The density and volume per atom of crystals that contain calcium

I ran PBE calculations in the unnamed plane-wave code for 10 crystals that contain calcium, and the table below gives the density and volume per atom that came out of them. Unlike the other columns, the mean atomic mass was not calculated but simply taken from the formula. The volumes from PBE are usually slightly larger than measured ones, and the densities correspondingly slightly too low.

| crystal | structure | density (g/cm³) | mean atomic mass (u) | volume per atom (Å³) |
|---|---|---|---|---|
| Ca2H5 | P2/m | 1.0 | 12.2 | 19.36 |
| Ca3H2 | P-3m1 | 1.5 | 24.5 | 27.08 |
| CaF2 | R-3m | 3.1 | 26.0 | 13.94 |
| Ca2SiN2 | P6/mmm | 1.6 | 27.3 | 27.46 |
| CaO | P3_212 | 2.7 | 28.0 | 17.21 |
| Ca2AlO | P4/mmm | 1.9 | 30.8 | 26.77 |
| Ca3O | I4/mmm | 2.1 | 34.1 | 27.46 |
| Ca8H | I-4m2 | 1.6 | 35.7 | 37.57 |
| CaSb | P6/mmm | 3.0 | 80.9 | 44.09 |
| CaTl2 | P4/nmm | 8.0 | 149.6 | 31.04 |

The mean atomic mass follows the volume per atom fairly well, in the sense that crystals whose volume per atom is larger mostly have a higher mean atomic mass too. An example that does not follow the pattern is Ca3H2, whose volume per atom of 27.08 Å³ exceeds the 17.21 Å³ of CaO, while the mean atomic mass of Ca3H2 (24.5 u) is lower than that of CaO (28.0 u).

Ca2H5 is likewise out of line when set next to CaF2. It has the larger volume per atom of the two (19.36 Å³, against 13.94 Å³ for CaF2), while its mean atomic mass of 12.2 u is lower than the 26.0 u found for CaF2. CaSb comes out with the largest volume per atom in the table (44.09 Å³), and CaF2 with the smallest volume per atom (13.94 Å³).